Worked example: surface energy, band gap, work function and density of states near the Fermi level of films with (11-20) faces that contain nitrogen

For this exercise we take 11 films with (11-20) faces that contain nitrogen and tabulate their surface energy, band gap, work function and density of states near the Fermi level, values that were calculated with PBEsol using VASP.

```
crystal           crystal structure   film  surface energy (J/m²)  band gap (eV)  work function (eV)  DOS within 0.2 eV of the Fermi level (states/eV per atom)
InBSbN(11-20)                   R3m  5.4 Å                    0.7          0.000                4.53                                                      0.306
WMoN2(11-20)                  P-6m2  5.7 Å                    2.1          0.000                4.48                                                      0.400
Zr2Ti2CN3(11-20)                R3m  7.8 Å                    3.0          0.000                3.00                                                      0.409
Ta2CN(11-20)                   P3m1  8.1 Å                    1.8          0.000                4.17                                                      0.460
HfTaN2(11-20)                 P-6m2  9.0 Å                    2.7          0.000                4.16                                                      0.475
ZrTi2NbN4(11-20)                R3m  7.7 Å                    2.8          0.000                3.19                                                      0.507
TiMoN2(11-20)                 P-6m2  8.5 Å                    2.9          0.000                4.09                                                      0.526
ZrNbN2(11-20)                 P-6m2  6.1 Å                    2.6          0.000                3.81                                                      0.535
ZrHfN2(11-20)                 P-6m2  7.9 Å                    2.8          0.000                3.87                                                      0.542
HfMoCN(11-20)                  P3m1  7.4 Å                    2.9          0.000                4.06                                                      0.559
Nb2CN(11-20)                  P-6m2  8.9 Å                    3.0          0.000                4.04                                                      0.653
```

Broadly speaking, the crystals with a higher surface energy are those with a smaller work function, though the link is a tendency rather than a rule. A case that runs against it is TiMoN2(11-20), whose surface energy of 2.9 J/m² exceeds the 2.6 J/m² of ZrNbN2(11-20), while its work function of 4.09 eV is larger than the value for ZrNbN2(11-20), 3.81 eV.